Here are 8 point defects in crystals that contain gold with their distance to the site's neighbours and change in volume per atom. Every value comes from a PBE calculation in VASP.

```
crystal    crystal structure                      defect  mean distance to neighbours (Å)  change in volume (%)
CeAuSn                P6_3mc                      25% La                             3.50                   1.2
Au2Bi            cubic Laves  Ga-doped, cell of 24 atoms                             3.36                  -0.9
Mg3Au               P6_3/mmc  Hg-doped, cell of 32 atoms                             2.99                   1.0
K3Au3Sb2                R-3m  Mg-doped, cell of 32 atoms                             2.80                   0.1
GaAu                    Pnma                      25% Si                             2.76                  -0.9
Cu2AuAsS4              P-42m  Zn-doped, cell of 32 atoms                             2.34                  -0.5
Be5Au                  F-43m                      20% Si                             2.24                  17.8
GaAuO2              P6_3/mmc                      25% Zn                             2.08                   0.2
```

There is no clear pattern between change in volume per atom and distance to the site's neighbours across these crystals. The largest distance to the site's neighbours belongs to CeAuSn with 25% La, at 3.50 Å, and the smallest distance to the site's neighbours to GaAuO2 with 25% Zn, at 2.08 Å.